The table below gives the mean nearest-neighbour distance and surface energy for 16 films with (100) faces that contain tin. All numbers come from r2SCAN calculations run in VASP.

```
crystal          crystal structure    film  mean nearest-neighbour distance (Å)  surface energy (J/m²)
Sn4PbTe4Se(100)             I4/mmm   6.6 Å                                 2.95                    0.4
SnPb2Se3(100)               I4/mmm   6.4 Å                                 2.95                    0.5
Ge2Sn3(100)                 P4/mbm   4.0 Å                                 2.93                    0.4
Sn3TeSe2(100)                 Immm   6.5 Å                                 2.91                    0.4
SnPb2Te2Se(100)               Imm2   4.4 Å                                 2.88                    0.2
BaAu2Sn2(100)               P4/nmm   4.8 Å                                 2.84                    0.6
CuAg2Sn(100)                  Pmmn   9.2 Å                                 2.79                    0.7
Sn4PbSe5(100)               I4/mmm   4.2 Å                                 2.77                    0.1
PdSn(100)                     Pnma  12.2 Å                                 2.68                    1.3
CuAgAu2Sn2(100)               Immm   4.0 Å                                 2.67                    0.7
NiAg2Sn(100)                P4/nmm   6.3 Å                                 2.65                    1.0
GeSn(100)                     C2/m  10.8 Å                                 2.65                    0.5
Si4SnC(100)                   Imm2   5.4 Å                                 2.13                    1.0
Sr2HfSnO6(100)                I4/m  11.4 Å                                 2.12                    1.4
Sr2TiSnO6(100)                I4/m   5.6 Å                                 2.01                    1.1
GeSnO4(100)                P-42_1m   4.6 Å                                 1.80                    1.0
```

The columns for surface energy and mean nearest-neighbour distance show a trend. The mean nearest-neighbour distance mostly decreases as the surface energy increases. Comparing SnPb2Se3(100) and Sn4PbSe5(100) shows an exception. The surface energy is higher for SnPb2Se3(100) (0.5 J/m²) than for Sn4PbSe5(100) (0.1 J/m²). The mean nearest-neighbour distance, however, is larger for SnPb2Se3(100) (2.95 Å) than for Sn4PbSe5(100) (2.77 Å). CuAg2Sn(100) and GeSn(100) are another exception. CuAg2Sn(100) has the higher surface energy, with 0.7 J/m² against 0.5 J/m². Still, its mean nearest-neighbour distance of 2.79 Å is larger than the 2.65 Å of GeSn(100). The highest surface energy in the table belongs to Sr2HfSnO6(100) (1.4 J/m²). The lowest surface energy belongs to Sn4PbSe5(100) (0.1 J/m²). Of the crystals in the table, 3 contain oxygen. Their mean surface energy is 1.2 J/m². The mean surface energy of all others is 0.6 J/m².